What follows is a table of 10 films with (11-20) faces with their density of states near the Fermi level and work function, each value calculated with PBEsol in SIESTA. For the structures, I took the ones previously relaxed with PBE.

| crystal | crystal structure | film | DOS within 0.2 eV of the Fermi level (states/eV per atom) | work function (eV) |
|---|---|---|---|---|
| Zr(11-20) | hcp | 9.7 Å | 1.1 | 2.51 |
| WSiC2(11-20) | R3m | 9.3 Å | 0.4 | 4.55 |
| MoSiC2(11-20) | R3m | 4.7 Å | 0.4 | 4.53 |
| Nb2CN(11-20) | R-3m | 6.3 Å | 0.6 | 3.72 |
| MoB2(11-20) | R-3m | 6.0 Å | 0.5 | 4.79 |
| MoC(11-20) | WC type | 5.8 Å | 0.6 | 4.02 |
| TaNbN2(11-20) | P-6m2 | 4.4 Å | 0.8 | 3.66 |
| LiHfGa(11-20) | P-6m2 | 4.4 Å | 1.2 | 3.29 |
| TaVN2(11-20) | P-6m2 | 5.7 Å | 0.7 | 3.94 |
| CoCu(11-20) | WC type | 5.0 Å | 1.2 | 4.22 |

Averaged over the 4 crystals that contain carbon, the density of states near the Fermi level is 0.5 states/eV per atom, compared with 0.9 states/eV per atom for the rest. The density of states near the Fermi level tends to move opposite to the work function, in the sense that crystals whose work function is larger mostly have a lower density of states near the Fermi level. CoCu(11-20) and Nb2CN(11-20) go against the trend. With a work function of 4.22 eV, CoCu(11-20) lies above Nb2CN(11-20) at 3.72 eV, while its density of states near the Fermi level is higher, at 1.2 states/eV per atom against 0.6 states/eV per atom.